For 14 crystals that contain lead, the table shows density of states near the Fermi level and density. These are results of LDA calculations run in CP2K 2026.2. Mean atomic mass is not a calculated result. It follows from the formula.

| crystal | structure | DOS within 0.2 eV of the Fermi level (states/eV per atom) | mean atomic mass (u) | density (g/cm³) |
|---|---|---|---|---|
| Co3Pb2 | R-3m | 1.3 | 118.24 | 12.595 |
| PbAs | WC type | 0.6 | 141.06 | 9.964 |
| HgPbBi2 | P4/mmm | 0.5 | 206.44 | 12.346 |
| ZnPbBi2 | P4/mmm | 0.5 | 172.63 | 10.946 |
| Pb2C | Imma | 0.4 | 142.14 | 10.405 |
| ZnGePbS4 | R3m | 0.3 | 67.64 | 5.096 |
| ZnSiPbS4 | R3m | 0.2 | 61.27 | 4.733 |
| Cu2HgPbTe4 | I-42m | 0.2 | 130.66 | 7.316 |
| Ge2Sn2Pb3C3 | R3m | 0.2 | 104.03 | 8.393 |
| MgPbAs2 | P3m1 | 0.1 | 95.34 | 5.687 |
| Tl2GePbTe2 | R3m | 0.1 | 157.30 | 7.758 |
| SiPbAs2 | R3m | 0.1 | 96.28 | 5.755 |
| ZnPb2Te2S | P-3m1 | 0.1 | 127.84 | 8.136 |
| Si2Ge4SnPb | Fmm2 | 0.0 | 84.07 | 5.769 |

The density ranges from 4.733 g/cm³ for ZnSiPbS4 to 12.595 g/cm³ for Co3Pb2. A higher mean atomic mass tends to go with a higher density, though not in every case. Not every pair follows the tendency. Tl2GePbTe2 has a higher mean atomic mass than Co3Pb2 (157.30 u and 118.24 u), but its density is lower (7.758 g/cm³ and 12.595 g/cm³). Why is Tl2GePbTe2 less dense than Co3Pb2 when its atoms are heavier? They take up more room, at 33.7 Å³ per atom against 15.6 Å³. Density is mean atomic mass over volume per atom, and here the volume wins. Taking the 3 crystals that contain silicon, the density averages 5.419 g/cm³, against 8.967 g/cm³ for the remainder.